The table below lists the band gaps of 7 crystals that contain nitrogen, as calculated with PBEsol+D3 in SIESTA 5.4.2. All structures were first relaxed with PBE, and the calculations were then performed on them. Of the quantities listed, only the mean atomic mass is obtained from the formula rather than from the calculations.

```
crystal     structure  mean atomic mass (u)  band gap (eV)
GaN          P6_3/mmc                  41.9          1.129
Al3Ga4InN8       R-3m                  36.7          1.144
AlGa2N3            Cm                  34.7          2.463
Si2Ge2SN4O         Cm                  30.6          3.266
AlN          P6_3/mmc                  20.5          3.449
Al5BN6             P1                  19.1          3.504
Si3N4           I-43d                  20.0          3.809
```

The largest band gap is found for Si3N4 and the smallest for GaN. As the band gap increases, the mean atomic mass mostly decreases. Si3N4 and Al5BN6 form an exception: with band gap values of 3.809 eV and 3.504 eV, the mean atomic mass of Si3N4 (20.0 u) is higher than that of Al5BN6 (19.1 u).